This table gives calculated density, volume per atom and density of states near the Fermi level for 9 crystals that contain nickel. The method is PBEsol, and the program is CP2K 2026.2. The mean atomic mass in the table follows from the formula alone and needs no calculation.

```
crystal	mean atomic mass (u)	density (g/cm³)	volume per atom (Å³)	DOS within 0.2 eV of the Fermi level (states/eV per atom)
NiAuSn4 (P4/mmm)	121.8	8.7	23.30	0.41
AlNi2 (I4/mmm)	48.1	7.1	11.27	0.65
NiPtSiGe (Pm)	88.6	10.4	14.20	0.27
LaNi (Cmcm)	98.8	7.4	22.17	0.85
LiNi3Cu3Ge (Amm2)	55.8	8.2	11.26	0.48
CoNiSe2 (P-3m1)	68.9	7.8	14.62	0.87
NiPdSi (half-Heusler)	64.4	7.5	14.22	0.59
NiPtGe (Amm2)	108.8	13.1	13.75	0.27
CoNiO2 (R-3m)	37.4	6.6	9.38	0.52
```

- NiAuSn4 has the largest volume per atom in the table, 23.30 Å³, and CoNiO2 has the smallest, at 9.38 Å³.
- In general, the mean atomic mass is higher where the volume per atom is larger, though not in every case.
- The tendency does not hold for CoNiSe2 and NiPtGe. The volume per atom of CoNiSe2 is larger (14.62 Å³ against 13.75 Å³), but its mean atomic mass is lower (68.9 u against 108.8 u).